Below are 15 crystals of three elements with their transverse speed of sound and band gap. Each value was computed in the unnamed plane-wave code at the PBE level.

```
crystal	structure	transverse speed of sound (km/s)	band gap (eV)
NbSiC2	P3m1	3.914	0.000
Al4Co3Ru	Im-3m	4.323	0.000
BaSrSi4	C222_1	2.945	0.000
SiGe2Sn	P-4m2	2.879	0.000
Li4MgHg3	Im-3m	1.492	0.000
W2SiC	P4/mmm	2.442	0.000
NbGeO4	Cmmm	4.494	0.000
ZnHg2Te3	Imm2	1.494	0.000
Ni3PdSi4	P2_1/m	3.410	0.000
GaInO3	R3m	3.316	1.210
ZnGe2O5	Cmcm	3.403	1.231
Al6As5P	Cm	3.468	1.493
Ge2SnO6	C2	1.997	2.539
LuHO2	Pmn2_1	2.851	4.376
AlPO4	I-4	3.321	5.665
```

In this set, the transverse speed of sound does not follow the band gap. The 3 crystals that contain aluminium have a mean transverse speed of sound of 3.704 km/s. The rest average 2.886 km/s. The transverse speed of sound is highest for NbGeO4 and lowest for Li4MgHg3. The two values are 4.494 km/s and 1.492 km/s.